This table collects PBEsol results for the defect formation energy and maximum shift of a host atom of 15 tungsten vacancies. I performed the calculations with VASP.

```json
[
  {"crystal": "W3MoO12", "crystal structure": "P4", "defect": "W vacancy (site 3 of 3), cell of 31 atoms", "defect formation energy (eV)": 17.040, "max. shift of a host atom (Å)": 1.8},
  {"crystal": "ZnWO4", "crystal structure": "P2/c", "defect": "W vacancy, cell of 23 atoms", "defect formation energy (eV)": 16.687, "max. shift of a host atom (Å)": 0.4},
  {"crystal": "CaWO4", "crystal structure": "I4_1/a", "defect": "W vacancy, cell of 23 atoms", "defect formation energy (eV)": 12.210, "max. shift of a host atom (Å)": 1.1},
  {"crystal": "WO3", "crystal structure": "P4/mmm", "defect": "W vacancy, +2% biaxial strain in the (001) plane, cell of 31 atoms", "defect formation energy (eV)": 9.342, "max. shift of a host atom (Å)": 0.1},
  {"crystal": "WC", "crystal structure": "WC type", "defect": "W vacancy, cell of 35 atoms", "defect formation energy (eV)": 6.344, "max. shift of a host atom (Å)": 0.1},
  {"crystal": "NbW3", "crystal structure": "Cmmm", "defect": "W vacancy (8-fold site), cell of 35 atoms", "defect formation energy (eV)": 4.104, "max. shift of a host atom (Å)": 0.1},
  {"crystal": "ZrWC", "crystal structure": "P3m1", "defect": "W vacancy, cell of 26 atoms", "defect formation energy (eV)": 3.816, "max. shift of a host atom (Å)": 0.1},
  {"crystal": "NbW4", "crystal structure": "I4/mmm", "defect": "W vacancy (next to 4 Nb and 4 W), cell of 24 atoms", "defect formation energy (eV)": 3.685, "max. shift of a host atom (Å)": 0.1},
  {"crystal": "TiTaWC3", "crystal structure": "Imm2", "defect": "W vacancy, cell of 29 atoms", "defect formation energy (eV)": 3.455, "max. shift of a host atom (Å)": 0.1},
  {"crystal": "WMoSi2Ge2", "crystal structure": "P4mm", "defect": "W vacancy, cell of 23 atoms", "defect formation energy (eV)": 2.806, "max. shift of a host atom (Å)": 0.1},
  {"crystal": "W2MoSi6", "crystal structure": "C222", "defect": "W vacancy, cell of 35 atoms", "defect formation energy (eV)": 2.449, "max. shift of a host atom (Å)": 0.1},
  {"crystal": "TiWN2", "crystal structure": "P3m1", "defect": "W vacancy (site 2 of 2), cell of 31 atoms", "defect formation energy (eV)": 1.999, "max. shift of a host atom (Å)": 0.2},
  {"crystal": "NiW", "crystal structure": "P4/mmm", "defect": "W vacancy, cell of 31 atoms", "defect formation energy (eV)": 1.958, "max. shift of a host atom (Å)": 0.1},
  {"crystal": "TiWO4", "crystal structure": "P-42_1m", "defect": "W vacancy, cell of 23 atoms", "defect formation energy (eV)": 1.220, "max. shift of a host atom (Å)": 0.3},
  {"crystal": "TaWO4", "crystal structure": "Cmmm", "defect": "W vacancy, cell of 23 atoms", "defect formation energy (eV)": 0.689, "max. shift of a host atom (Å)": 0.2}
]
```

Of all entries, the W vacancy in W3MoO12 has the highest defect formation energy (17.040 eV) and the W vacancy in TaWO4 the lowest (0.689 eV). No consistent trend links the maximum shift of a host atom to the defect formation energy among these crystals. The 6 crystals that contain oxygen have a mean defect formation energy of 9.531 eV, against 3.402 eV for the rest.

The defects are treated as neutral, and each energy assumes that atoms are exchanged with the pure elements.